### Change in volume per atom, maximum gap near the Fermi level and substitution energy of carbon-doped crystals

Below are the calculated change in volume per atom, maximum gap near the Fermi level and substitution energy of 8 carbon-doped crystals. The calculations used r2SCAN as implemented in VASP.

```json
[
  {"crystal": "Al5GaAs6", "crystal structure": "Pmm2", "defect": "C-doped, cell of 24 atoms", "change in volume (%)": -5.1, "max. gap near the Fermi level (eV)": 1.466, "substitution energy (eV)": 2.488},
  {"crystal": "Al2GaIn3N6", "crystal structure": "Cm", "defect": "C-doped, cell of 24 atoms", "change in volume (%)": 0.8, "max. gap near the Fermi level (eV)": 0.845, "substitution energy (eV)": 3.749},
  {"crystal": "AlIn5N6", "crystal structure": "P3m1", "defect": "C-doped, cell of 36 atoms", "change in volume (%)": 0.4, "max. gap near the Fermi level (eV)": 0.301, "substitution energy (eV)": 3.236},
  {"crystal": "Hf3N4", "crystal structure": "I-43d", "defect": "C-doped, cell of 28 atoms", "change in volume (%)": 0.4, "max. gap near the Fermi level (eV)": 1.111, "substitution energy (eV)": 3.652},
  {"crystal": "GaAlN2", "crystal structure": "Cm", "defect": "C-doped, cell of 24 atoms", "change in volume (%)": 1.5, "max. gap near the Fermi level (eV)": 2.271, "substitution energy (eV)": 4.674},
  {"crystal": "Zn4Si3GeN8", "crystal structure": "P1", "defect": "C-doped, cell of 32 atoms", "change in volume (%)": 0.9, "max. gap near the Fermi level (eV)": 2.170, "substitution energy (eV)": 3.733},
  {"crystal": "Sc3Al2N5", "crystal structure": "R-3m", "defect": "C-doped, cell of 40 atoms", "change in volume (%)": 0.7, "max. gap near the Fermi level (eV)": 0.674, "substitution energy (eV)": 4.312},
  {"crystal": "GaAs", "crystal structure": "wurtzite", "defect": "C-doped, cell of 36 atoms", "change in volume (%)": -3.3, "max. gap near the Fermi level (eV)": 0.793, "substitution energy (eV)": 2.702}
]
```

As a rule, though not without exceptions, the change in volume per atom is larger for crystals whose substitution energy is higher. The tendency does not hold for C-doped Sc3Al2N5 and C-doped Zn4Si3GeN8. Although the substitution energy of C-doped Sc3Al2N5 is higher (4.312 eV compared with 3.733 eV), its change in volume per atom of 0.7 % is smaller than the 0.9 % of C-doped Zn4Si3GeN8. The largest change in volume per atom in the table belongs to C-doped GaAlN2 (1.5 %), the smallest to C-doped Al5GaAs6 (-5.1 %). Each defect is treated as neutral, and its energy is taken for atoms exchanged with the pure elements.